### Computed electron affinity, ionisation energy and minimum direct gap of films that contain phosphorus

This table gives the electron affinity, ionisation energy and minimum direct gap of 6 films that contain phosphorus. Every value was computed with PBEsol+D3(BJ) using PySCF. Structures used here were relaxed beforehand with PBEsol.

```
crystal             crystal structure    film  electron affinity (eV)  ionisation energy (eV)  minimum direct gap (eV)
Al2AsP(11-20)                     R3m  13.8 Å                   4.612                     5.4                     1.16
Al2In3As2P3(11-20)                R3m   8.2 Å                   4.167                     5.4                     1.52
Al3In2P5(11-20)                   R3m   6.0 Å                   5.041                     5.6                     0.53
AlGa2P3(100)                    I-4m2   3.9 Å                   3.788                     5.8                     2.04
AlP(110)                  zinc blende   5.8 Å                   5.480                     5.8                     0.43
InP(110)                  zinc blende  16.6 Å                   4.218                     5.2                     0.96
```

In this set, knowing the ionisation energy of a crystal says little about its electron affinity. Crystals that contain indium, 3 in all, reach a mean ionisation energy of 5.4 eV. The remaining ones come to 5.7 eV.